Below are the maximum zone-centre phonon frequency without LO shift, volume per atom and band gap for 8 crystals that contain scandium. I obtained every value from PBEsol calculations run in GPAW 26.7.0.

```
crystal      structure  max. phonon at Γ, no LO shift (cm⁻¹)  volume per atom (Å³)  band gap (eV)
ScCuTeO           Pmm2                                   440                17.624          0.000
ScV          CsCl type                                   242                18.725          0.000
Sc3Ge2Cl         P-3m1                                   271                20.216          0.000
ScCu         CsCl type                                   194                16.595          0.000
ScGeSe2I         I-4m2                                   273                29.370          0.844
ScAlAsP           Pmm2                                   366                24.087          0.751
ScInSe3       P6_3/mmc                                   310                26.109          0.146
ScPtSb    half-Heusler                                   229                20.917          0.650
```

Broadly, a crystal with a larger band gap also has a larger volume per atom in these results. The trend does not hold for ScAlAsP and ScInSe3. Although the band gap of ScAlAsP is larger (0.751 eV compared with 0.146 eV), its volume per atom of 24.087 Å³ is smaller than the 26.109 Å³ of ScInSe3.